Calculated maximum shift of a host atom and gap between filled and empty levels of point defects in crystals that contain selenium

The following table presents calculated values of the maximum shift of a host atom and gap between filled and empty levels for 13 point defects in crystals that contain selenium. The calculations were performed in VASP 6.6.1 with PBEsol.

```
crystal     crystal structure                                                                         defect  max. shift of a host atom (Å)  gap between filled and empty levels (eV)
MgSe              zinc blende                                              Se interstitial, cell of 33 atoms                          1.225                                     1.953
MgZnSe2                  P3m1  Se-on-Zn antisite, −0.8% biaxial strain in the (0001) plane, cell of 36 atoms                          0.268                                     1.113
BiSbSe3                     –                    Se vacancy (next to 3 Bi and 3 Sb), sheet, cell of 34 atoms                          0.144                                     0.445
GeSnTeSe                  R3m                                            Sn-on-Ge antisite, cell of 28 atoms                          0.108                                     0.182
Pb2SeS                   R-3m                                             Se-on-S antisite, cell of 28 atoms                          0.061                                     0.144
InAgSe2                 I-42d                                              In interstitial, cell of 33 atoms                          1.916                                     0.000
ZnHgTeSe                  R3m                                              Cu interstitial, cell of 29 atoms                          0.180                                     0.000
Sb2Se3                      –                       Se-on-Sb antisite (6-fold site), sheet, cell of 30 atoms                          0.218                                     0.000
Cd4Te3Se                 P3m1                                              Li interstitial, cell of 33 atoms                          0.129                                     0.000
Zn3SeS2                  P3m1                                              Li interstitial, cell of 37 atoms                          0.182                                     0.000
Al8Te4SeS3                  –                              Al vacancy (site 3 of 4), sheet, cell of 31 atoms                          1.626                                     0.000
AlTlSeS                   R3m                                            Al-on-Se antisite, cell of 28 atoms                          0.180                                     0.000
ReSeS                   F-43m                                                   Re vacancy, cell of 23 atoms                          0.260                                     0.000
```

Within this table, the gap between filled and empty levels and the maximum shift of a host atom show no clear relation to each other.